## Elastic constant C13, c-axis thermal expansion coefficient at 300 K and volume per atom for a set of crystals that contain lutetium

The table covers 9 crystals that contain lutetium. Each row gives elastic constant C13, c-axis thermal expansion coefficient at 300 K and volume per atom as calculated with PET-OMAD-S, using UPET 0.3.1.

```
crystal,C13 (GPa),c-axis thermal expansion coefficient at 300 K (×10⁻⁶/K),volume per atom (Å³)
CsLuS2 (R-3m),26.54,35,26.87
LuAg2 (I4/mmm),67.53,21,19.72
RbLuSe2 (R-3m),22.12,18,28.71
LuAu2 (I4/mmm),80.53,14,19.45
RbLuS2 (R-3m),26.72,12,25.43
LuTlS2 (R-3m),40.06,11,23.80
LuTlTe2 (R-3m),27.53,10,31.76
LuTlSe2 (R-3m),30.05,-3,26.75
LuCuS2 (P3m1),56.63,-14,18.75
```

In this table, the c-axis thermal expansion coefficient at 300 K does not follow the elastic constant C13 in any clear way. Of all the crystals here, CsLuS2 comes out with the largest c-axis thermal expansion coefficient at 300 K (35 ×10⁻⁶/K), while LuCuS2 has the smallest (-14 ×10⁻⁶/K). With one element going down a group (LuTlS2 11 ×10⁻⁶/K, LuTlSe2 -3 ×10⁻⁶/K, LuTlTe2 10 ×10⁻⁶/K), the c-axis thermal expansion coefficient at 300 K changes direction along the way.